Listed here are 9 crystals of space group P4_2/mmc together with their lattice parameter a and density, each value having been calculated at the SCAN level in VASP.

```
crystal,a (Å),density (g/cm³)
PtTe,3.916,10.443
PdSe,3.666,7.145
SnS,3.658,4.767
PtSe,3.638,10.824
PdS,3.487,6.176
PtS,3.465,10.388
PtO,3.105,13.750
PdO,3.047,8.189
CrO,2.930,4.909
```

Within this set, the density does not follow the lattice parameter a in any recognizable way. In the series PtO 3.105 Å, PtS 3.465 Å, PtSe 3.638 Å, PtTe 3.916 Å, where a single element is replaced by the next one down its group, the lattice parameter a increases at every step.